Calculated maximum atomic spin moments of crystals that contain iron

Consider the following 13 crystals that contain iron. Their maximum atomic spin moments were calculated using the unnamed code at the HSEsol level, and the results are given in the table. It should be borne in mind that the atomic positions and cell shapes come from a prior relaxation with PBEsol. Unlike the other columns, the mean atomic mass needs no calculation beyond the formula itself.

<table>
<tr><th>crystal</th><th>mean atomic mass (u)</th><th>max. spin moment of an atom (μB)</th></tr>
<tr><td>Fe3N4 (Fd-3m)</td><td>31.94</td><td>1.841</td></tr>
<tr><td>Fe2SiGe (P2_1)</td><td>53.10</td><td>2.294</td></tr>
<tr><td>Sr2AlFeO6 (P4/mmm)</td><td>35.41</td><td>2.946</td></tr>
<tr><td>FeBO3 (R-3c)</td><td>22.93</td><td>4.120</td></tr>
<tr><td>Sr2TiFeO6 (P4/mmm)</td><td>37.49</td><td>3.388</td></tr>
<tr><td>Ga2FeTe4 (P-42m)</td><td>100.81</td><td>3.409</td></tr>
<tr><td>YFeAsO (P4/nmm)</td><td>58.92</td><td>0.930</td></tr>
<tr><td>Fe2TeO6 (P4_2/mnm)</td><td>37.25</td><td>0.882</td></tr>
<tr><td>FePb (P2_13)</td><td>131.52</td><td>3.018</td></tr>
<tr><td>FeRuBi2O6 (R3)</td><td>67.09</td><td>1.188</td></tr>
<tr><td>FePbO2 (P4/mmm)</td><td>73.76</td><td>3.472</td></tr>
<tr><td>Li2V2MnFeO8 (C2/m)</td><td>25.32</td><td>4.047</td></tr>
<tr><td>Sr3Fe2O5 (Immm)</td><td>45.45</td><td>3.351</td></tr>
</table>

No crystal in the table exceeds the maximum atomic spin moment of FeBO3, which is 4.120 μB, and none falls below that of Fe2TeO6, which is 0.882 μB. No clear tendency links the mean atomic masses to the maximum atomic spin moments of these crystals. Although Sr2TiFeO6 and Fe2TeO6 share practically the same mean atomic mass (37.49 u, 37.25 u), their maximum atomic spin moments of 3.388 μB and 0.882 μB are clearly apart. We cannot tell from such calculations whether every crystal here can be made, and some are known only on paper.